Here are 8 crystals that contain oxygen, with their band gap and volume per atom as calculated with rVV10 using the unnamed code.

| crystal | band gap (eV) | volume per atom (Å³) |
|---|---|---|
| CoMoTeO6 (P2_12_12) | 0.694 | 13.306 |
| HgO (P3_221) | 1.095 | 17.064 |
| TiW3O8 (P2/m) | 0.000 | 11.320 |
| FeC5O5 (C2/c) | 3.355 | 15.151 |
| Ca2CuOsO6 (Fm-3m) | 0.000 | 12.156 |
| Sr2HfRuO6 (P4/mmm) | 0.000 | 13.537 |
| In2CdSnO4 (P4mm) | 0.179 | 18.119 |
| Cu3GeO4 (Cm) | 0.000 | 11.636 |

As a rule, band gap and volume per atom rise together in this table. The tendency has exceptions, among them FeC5O5 and In2CdSnO4. Although the band gap of FeC5O5 is larger, at 3.355 eV against 0.179 eV, its volume per atom is smaller: 15.151 Å³ against 18.119 Å³.